Here we have 9 point defects in crystals that contain arsenic. For each one, the distance to the site's neighbours and change in volume per atom were calculated with PBEsol in VASP 6.6.1.

<table>
<tr><th>crystal</th><th>crystal structure</th><th>defect</th><th>mean distance to neighbours (Å)</th><th>change in volume (%)</th></tr>
<tr><td>GaInSbAs</td><td>Pmm2</td><td>25% Zn, −2.4% biaxial strain in the (100) plane</td><td>2.515</td><td>−0.6</td></tr>
<tr><td>Mg4AsBr3Cl2</td><td>P-62m</td><td>25% Cu</td><td>2.531</td><td>−1.6</td></tr>
<tr><td>Ga2InAs3</td><td>Imm2</td><td>Ge-doped, cell of 30 atoms</td><td>2.469</td><td>0.0</td></tr>
<tr><td>Ga4In2AsP5</td><td>Pm</td><td>20% Ge</td><td>2.475</td><td>2.2</td></tr>
<tr><td>Al2In4SbAs5</td><td>Cm</td><td>Sn-doped, cell of 24 atoms</td><td>2.708</td><td>2.6</td></tr>
<tr><td>AlAs</td><td>rock salt</td><td>3.7% Zn</td><td>2.647</td><td>0.0</td></tr>
<tr><td>AlIn4As5</td><td>I-4m2</td><td>25% Mg</td><td>2.638</td><td>−1.0</td></tr>
<tr><td>RbSn2AsBr2</td><td>P-6m2</td><td>S-doped, cell of 24 atoms</td><td>3.164</td><td>−1.6</td></tr>
<tr><td>Al5GaAs2P4</td><td>Cm</td><td>Sb-doped, cell of 36 atoms</td><td>2.586</td><td>2.0</td></tr>
</table>

S-doped RbSn2AsBr2 has the largest distance to the site's neighbours here, 3.164 Å. Ge-doped Ga2InAs3 has the smallest, 2.469 Å. Does the distance to the site's neighbours follow the change in volume per atom? In this table, not in any clear way. Take the 4 crystals that contain gallium as one group. Their distance to the site's neighbours averages 2.511 Å. Everything else averages 2.738 Å.